# Densities of states near the Fermi level of crystals that contain ruthenium

For 9 crystals that contain ruthenium, the table gives the densities of states near the Fermi level as calculated with LDA in SIESTA 5.4.2. Before these calculations, the crystal structures had been relaxed with PBEsol. The mean atomic mass follows from the formula alone and was not calculated.

```
crystal,DOS within 0.2 eV of the Fermi level (states/eV per atom),mean atomic mass (u)
RuWN (P4/nmm),0.7,99.64
CuRu2 (I4/mcm),1.1,88.56
Ru3MoGe4 (R3),0.7,86.21
Nb2Co3Ru3 (P-4m2),1.1,83.23
CoRu (Cmcm),1.3,80.00
NiCuRu (I4mm),1.2,74.44
Ir2RuSi6 (I4/mmm),0.4,72.67
AlGaNi2Cu2Ru2 (P4mm),1.0,67.92
Ru4N3 (I4/mmm),1.1,63.76
```

There is no clear link between mean atomic mass and density of states near the Fermi level here. At 1.3 states/eV per atom, the density of states near the Fermi level of CoRu is the highest in the table. At 0.4 states/eV per atom, that of Ir2RuSi6 is the lowest.